Unnamed-code calculations at the r2SCAN level gave the defect formation energy and gap between filled and empty levels of 10 point defects in crystals that contain zinc shown in the table.

```
crystal      crystal structure                                                                              defect  defect formation energy (eV)  gap between filled and empty levels (eV)
ZnSnP2                   P-4m2                                                 Zn-on-Sn antisite, cell of 32 atoms                           1.2                                      0.00
Zn4Te2SeS                   Cm                                                  Te-on-S antisite, cell of 32 atoms                           0.8                                      1.72
ZnAlInO4                   R3m                                                 In-on-Al antisite, cell of 49 atoms                           3.9                                      2.27
ZnCdO2                      Cm          Zn interstitial, +3% biaxial strain in the (10-10) plane, cell of 37 atoms                           0.6                                      0.00
Zn2CdTe2S                   Cm                                Te vacancy (next to 2 Cd and 2 Zn), cell of 35 atoms                           2.3                                      1.54
ZnGeSb2                  I-42d                                                        Zn vacancy, cell of 31 atoms                           1.5                                      0.00
Zn3CdSeS3                   Cm  S vacancy (site 3 of 3), +1.6% biaxial strain in the (001) plane, cell of 31 atoms                           3.6                                      1.73
ZnHg3Te2Se2                 Cm                                                        Zn vacancy, cell of 31 atoms                           2.2                                      0.00
ZnCd3HgSe5                  Cm                                          Se vacancy (site 6 of 6), cell of 39 atoms                           1.9                                      1.32
Mg3Zn5O8                    Cm                                           O vacancy (site 4 of 6), cell of 31 atoms                           4.2                                      2.33
```

With 4.2 eV, the O vacancy in Mg3Zn5O8 has the highest defect formation energy in the table, while the Zn interstitial in ZnCdO2 has the lowest, 0.6 eV. The defect formation energy and the gap between filled and empty levels tend to increase together: crystals with a higher defect formation energy mostly have a larger gap between filled and empty levels. This does not hold for the Zn vacancy in ZnHg3Te2Se2 and the Te-on-S antisite in Zn4Te2SeS: the Zn vacancy in ZnHg3Te2Se2 has the higher defect formation energy of the two, 2.2 eV compared with 0.8 eV, while its gap between filled and empty levels of 0.00 eV is smaller than the 1.72 eV of the Te-on-S antisite in Zn4Te2SeS. The defects are neutral, and their energies are for atoms exchanged with the pure elements.